### Tabulated density and volume per atom of crystals of space group I4/mmm

The table below lists the density and volume per atom of 13 crystals of space group I4/mmm, calculated with PBE in the unnamed code. The column with the mean atomic mass is derived from the formula and not from any calculation.

| crystal | density (g/cm³) | volume per atom (Å³) | mean atomic mass (u) |
|---|---|---|---|
| AlP2 | 2.6 | 19.0 | 29.6 |
| Sr2NbH4 | 3.6 | 17.7 | 38.9 |
| Ga2SnO3 | 4.8 | 17.7 | 51.0 |
| BP2 | 2.8 | 14.2 | 24.3 |
| CdTe4 | 6.6 | 31.5 | 124.6 |
| Al3Os | 7.8 | 14.5 | 67.8 |
| Cs3N | 4.8 | 36.0 | 103.2 |
| NaAu2Pb2 | 9.2 | 30.2 | 166.3 |
| MgTl2S2 | 6.2 | 26.4 | 99.4 |
| Sn2As2Se | 6.1 | 25.3 | 93.2 |
| TiH2 | 3.8 | 7.2 | 16.6 |
| ReBi2 | 12.9 | 25.8 | 201.4 |
| Ta | 16.6 | 18.1 | 180.9 |

The volume per atom and the mean atomic mass tend to rise together: where the volume per atom is larger, the mean atomic mass is mostly higher too. The trend does not hold for Cs3N and ReBi2. Although the volume per atom of Cs3N is larger, at 36.0 Å³ compared with 25.8 Å³, its mean atomic mass is lower: 103.2 u against 201.4 u.

Sn2As2Se and ReBi2 differ little in volume per atom (25.3 Å³ and 25.8 Å³) but markedly in mean atomic mass (93.2 u and 201.4 u). The largest volume per atom in the table belongs to Cs3N (36.0 Å³), the smallest to TiH2 (7.2 Å³).

PBE tends to give slightly larger volumes than measured, so the resulting densities are slightly too low.